### Mean nearest-neighbour distance and formation energy of crystals of space group Fmm2 that contain germanium: calculated values

The mean nearest-neighbour distance and formation energy of 9 crystals of space group Fmm2 that contain germanium are given below. These values come from calculations with SevenNet-0 in SevenNet. The mean atomic mass is not a calculated result. It follows directly from the chemical formula.

| crystal | mean nearest-neighbour distance (Å) | formation energy (eV/atom) | mean atomic mass (u) |
|---|---|---|---|
| Si3GeO8 | 1.6245 | -2.5135 | 24 |
| MgAg2GeSe2S2 | 2.4126 | -0.4857 | 67 |
| ZnAg2GeSe2S2 | 2.4019 | -0.3466 | 72 |
| CdAg2GeSe2S2 | 2.4258 | -0.3280 | 78 |
| W3Si5Ge | 2.6240 | -0.3350 | 85 |
| CdRh2Ge3 | 2.6214 | -0.3792 | 89 |
| W3Si4Ge2 | 2.6335 | -0.2644 | 90 |
| NiIr3Si2Ge2 | 2.4672 | -0.4425 | 105 |
| CdRh2GePb2 | 2.7534 | -0.1509 | 134 |

There is a general trend between the mean atomic mass and the mean nearest-neighbour distance. It is not strict, but a higher mean atomic mass mostly means a larger mean nearest-neighbour distance. NiIr3Si2Ge2 and W3Si5Ge run against this tendency. Although NiIr3Si2Ge2 has the higher mean atomic mass (105 u, compared with 85 u for W3Si5Ge), its mean nearest-neighbour distance of 2.4672 Å is smaller than the 2.6240 Å of W3Si5Ge. The largest mean nearest-neighbour distance in the table belongs to CdRh2GePb2, at 2.7534 Å. The smallest belongs to Si3GeO8, at 1.6245 Å.